### Computed volume per atom and density of crystals that contain oxygen

This table collects calculated volume per atom and density for 15 crystals that contain oxygen. The method throughout is PET-OMAD-S, and the program is UPET 0.3.1. Unlike the other columns, the mean atomic mass was not calculated but simply taken from the formula. These results do not tell us whether every crystal here can be made. A few of them exist only on paper.

| crystal | structure | volume per atom (Å³) | density (g/cm³) | mean atomic mass (u) |
|---|---|---|---|---|
| LuTaO4 | C2/c | 11.80 | 9.848 | 70.0 |
| HfSnO4 | I4_1/a | 11.22 | 8.912 | 60.2 |
| Ba2HfTiO6 | Pmm2 | 13.58 | 7.298 | 59.7 |
| LaVO4 | I4_1/a | 13.56 | 5.183 | 42.3 |
| Sr2MgMoO6 | I4/m | 12.19 | 5.334 | 39.1 |
| Zr3TiO8 | P-4m2 | 10.74 | 5.791 | 37.5 |
| KLaTi2O6 | Fm-3m | 11.83 | 5.189 | 37.0 |
| Ca2TiSnO6 | P4/mmm | 12.18 | 4.671 | 34.3 |
| B3BiO6 | C2 | 11.64 | 4.812 | 33.7 |
| Mg2Zn3O5 | Imm2 | 11.85 | 4.550 | 32.5 |
| AlGaO3 | R32 | 9.14 | 5.256 | 28.9 |
| K6Si2O7 | P2_1/c | 16.86 | 2.644 | 26.9 |
| MgZnSi2O6 | Cm | 10.20 | 3.937 | 24.2 |
| Si3GeO8 | C2 | 14.73 | 2.677 | 23.7 |
| Na3LiCr2O8 | Amm2 | 13.25 | 2.757 | 22.0 |

The density and the mean atomic mass tend to go together here. Where the density is higher, the mean atomic mass is mostly higher as well. One exception is AlGaO3. Its density is higher than that of Ca2TiSnO6 (5.256 g/cm³ against 4.671 g/cm³), yet its mean atomic mass is lower (28.9 u against 34.3 u).

The lower density of Ca2TiSnO6 compared with AlGaO3, despite its heavier atoms, comes from the space each atom occupies: 12.18 Å³ for Ca2TiSnO6, against 9.14 Å³ for AlGaO3. The density ranges from 2.644 g/cm³ for K6Si2O7 to 9.848 g/cm³ for LuTaO4. Averaged over the 3 crystals that contain silicon, the density is 3.086 g/cm³, compared with 5.800 g/cm³ for the rest.